Listed: mean nearest-neighbour distance and maximum atomic spin moment of 14 crystals that contain gallium. All values were calculated with PBEsol in VASP.

```
crystal     structure  mean nearest-neighbour distance (Å)  max. spin moment of an atom (μB)
Gd2AlGaO6        C2/m                               1.9980                             6.778
MnGa2O4        spinel                               2.0068                             4.333
GaFeO3            R3c                               1.9329                             3.999
LaGa2FeO6       I-42m                               2.0115                             3.898
MnGaPt2       Heusler                               2.6564                             3.682
Mn2GaAu        P4/mmm                               2.6682                             3.377
MnGaRh2       Heusler                               2.5854                             3.369
NdGaO3           Pnma                               2.0482                             2.831
Cr2GaCuSe6         R3                               2.4121                             2.530
TiMnGa2          Cmmm                               2.6372                             2.496
Cr3Ga2Fe3        Amm2                               2.4291                             1.848
Mn2GaNiN       P4/mmm                               2.0213                             1.606
CrGaP           P-62m                               2.3990                             0.433
Ti3GaO6            R3                               1.9588                             0.263
```

The largest maximum atomic spin moment in the table is found for Gd2AlGaO6 (6.778 μB), the smallest for Ti3GaO6 (0.263 μB). No clear relation between the maximum atomic spin moment and the mean nearest-neighbour distance is seen in this table. The 3 crystals that contain chromium have a mean maximum atomic spin moment of 1.604 μB, the others one of 3.330 μB.